## Films with (110) faces: calculated electron affinity, minimum direct gap and surface energy

The electron affinity, minimum direct gap and surface energy shown in the table for 14 films with (110) faces are not measured but computed, using PBE as implemented in VASP 6.6.1.

| crystal | crystal structure | film | electron affinity (eV) | minimum direct gap (eV) | surface energy (J/m²) |
|---|---|---|---|---|---|
| CdSe(110) | zinc blende | 4.4 Å | 3.9 | 1.876 | 0.2 |
| CdS(110) | zinc blende | 14.5 Å | 4.5 | 1.435 | 0.4 |
| GeSe2(110) | I-42d | 10.7 Å | 4.7 | 1.414 | 0.4 |
| AlSb(110) | zinc blende | 4.4 Å | 3.7 | 1.563 | 0.5 |
| GaSb(110) | zinc blende | 11.0 Å | 4.1 | 0.621 | 0.5 |
| InP(110) | zinc blende | 8.3 Å | 4.0 | 1.221 | 0.6 |
| Ba2ZnMoO6(110) | Fm-3m | 5.8 Å | 3.2 | 2.257 | 0.7 |
| CdO(110) | zinc blende | 7.3 Å | 5.1 | 0.681 | 0.7 |
| AlAs(110) | zinc blende | 18.2 Å | 4.3 | 1.554 | 0.7 |
| LiH(110) | rock salt | 12.6 Å | 1.4 | 2.953 | 0.7 |
| SrS(110) | rock salt | 10.7 Å | 2.1 | 1.951 | 0.8 |
| Li2O(110) | antifluorite | 13.1 Å | 1.4 | 3.445 | 0.9 |
| BAs(110) | zinc blende | 20.4 Å | 4.8 | 1.533 | 1.5 |
| MgO(110) | rock salt | 7.5 Å | 2.8 | 1.856 | 2.2 |

The two ends of the table in minimum direct gap are Li2O(110), with 3.445 eV, and GaSb(110), with 0.621 eV, the former having the largest minimum direct gap and the latter the smallest minimum direct gap. If we order the crystals by electron affinity, we see that those with a larger electron affinity mostly have a smaller minimum direct gap, though not in every case. A counterexample is provided by BAs(110), whose electron affinity of 4.8 eV is larger than the 4.1 eV of GaSb(110), while its minimum direct gap (1.533 eV) is nevertheless larger than the 0.621 eV of GaSb(110).